Calculated elastic constant C11, maximum zone-centre phonon frequency without LO shift, elastic constant C12 and elastic constant C44 of crystals of space group R-3

We calculated the elastic constant C11, maximum zone-centre phonon frequency without LO shift, elastic constant C12 and elastic constant C44 of 8 crystals of space group R-3 with PET-OMat-S, using UPET 0.3.1. The values are collected below.

| crystal | C11 (GPa) | max. phonon at Γ, no LO shift (cm⁻¹) | C12 (GPa) | C44 (GPa) |
|---|---|---|---|---|
| KAlC2O6 | 184 | 1410.48 | 34.44 | 21.57 |
| Ti2AlFeO6 | 250 | 671.68 | 126.64 | 35.08 |
| Hf3Ni4 | 212 | 206.75 | 134.82 | 40.02 |
| Sc2AlFeO6 | 339 | 663.03 | 149.59 | 70.35 |
| Mn3RuTe8 | 200 | 301.86 | 56.76 | 73.66 |
| FeCoO3 | 327 | 667.41 | 136.50 | 110.00 |
| Mn3RuSe8 | 302 | 351.13 | 70.34 | 136.69 |
| Mn3RuS8 | 388 | 402.44 | 105.46 | 161.82 |

Crystals with a higher elastic constant C44 mostly have a higher elastic constant C11 as well. Mn3RuTe8 and Ti2AlFeO6 break the pattern. Mn3RuTe8 has the higher elastic constant C44, 73.66 GPa to 35.08 GPa, but its elastic constant C11 is lower, 200 GPa to 250 GPa. The highest elastic constant C44 in the table belongs to Mn3RuS8 (161.82 GPa), the lowest to KAlC2O6 (21.57 GPa).